# Calculated values of mean nearest-neighbour distance, ionisation energy and surface energy for films with (010) faces that contain phosphorus

In the table that follows, 8 films with (010) faces that contain phosphorus are listed together with their mean nearest-neighbour distance, ionisation energy and surface energy. These values were not measured but calculated, with PBEsol in VASP.

```
crystal          crystal structure    film  mean nearest-neighbour distance (Å)  ionisation energy (eV)  surface energy (J/m²)
MgSiP2(010)                 Pna2_1  12.1 Å                                 2.28                     5.6                   0.75
Al3Ga2P5(010)                   Cm   7.7 Å                                 2.33                     5.6                   0.93
Ga3AsP2(010)                  Imm2   5.8 Å                                 2.36                     5.1                   0.91
AlGa2As2P(010)                Imm2   7.9 Å                                 2.39                     5.2                   0.78
AlInAsP(010)                    Pm   6.1 Å                                 2.43                     5.3                   0.76
Ga2In3AsP4(010)               Imm2   6.1 Å                                 2.45                     4.9                   0.76
Al6Sb3As2P(010)                 Cm  12.5 Å                                 2.48                     5.0                   0.62
Al3GaSb3P(010)                  Cm   8.5 Å                                 2.51                     5.0                   0.60
```

As a tendency, the ionisation energy decreased across the table as the mean nearest-neighbour distance increased. One exception was AlInAsP(010): its mean nearest-neighbour distance was larger than that of Ga3AsP2(010) (2.43 Å against 2.36 Å), yet its ionisation energy, 5.3 eV, was higher than the 5.1 eV of Ga3AsP2(010). The values of the mean nearest-neighbour distance spanned the range between MgSiP2(010), with 2.28 Å, and Al3GaSb3P(010), with 2.51 Å.